# Calculated ionisation energy and band gap of films that contain calcium

Here you find 15 films that contain calcium with their ionisation energy and band gap, all calculated with r2SCAN using the unnamed code.

```
crystal             crystal structure                     film  ionisation energy (eV)  band gap (eV)
SrCaTi2O6(100)                  I-42m                    8.2 Å                   6.393            2.9
Ca6Pb4S5F10(11-20)                  –  10 Å, Pb at the surface                   5.155            2.6
Ca2SnO4(100)                     Pbam                    8.6 Å                   5.790            2.1
CaCu2S2(11-20)                  P-3m1                    3.8 Å                   4.085            1.7
SrCaZn4P4(010)                   C2/m                    6.0 Å                   4.203            1.1
CaBr2(001)                     rutile                    4.4 Å                   7.708            5.5
CaClF(11-20)                 P6_3/mmc                    3.9 Å                   8.387            6.2
Ca2PN3(001)                      Cmce                   11.2 Å                   4.241            2.9
BaCaCu2O3(100)                      –  13 Å, Ca at the surface                   4.127            1.8
CaF2(311)                    fluorite                    6.5 Å                   8.371            6.9
CaSnO3(11-20)                     R-3                    5.5 Å                   6.266            2.8
CaZnBiF(100)                   P4/nmm                    8.4 Å                   2.799            0.4
Ca2PtO4(100)                     Pbam                   11.4 Å                   4.364            0.8
CaPbH4(100)                    Pmn2_1                    5.4 Å                   4.162            1.7
SrCa4O5(010)                     C2/m                    6.8 Å                   3.667            2.6
```

- No crystal in the table has a band gap above that of CaF2(311) (6.9 eV) or below that of CaZnBiF(100) (0.4 eV).
- A higher ionisation energy tends to come with a larger band gap here, although the pattern is not strict.
- There are exceptions, such as Ca2PtO4(100) and SrCa4O5(010): Ca2PtO4(100) has the higher ionisation energy (4.364 eV against 3.667 eV), yet its band gap is smaller (0.8 eV against 2.6 eV).
- Ca2SnO4(100) and Ca2PN3(001) do not follow the tendency either: Ca2SnO4(100) has the higher ionisation energy (5.790 eV against 4.241 eV), yet its band gap is smaller (2.1 eV against 2.9 eV).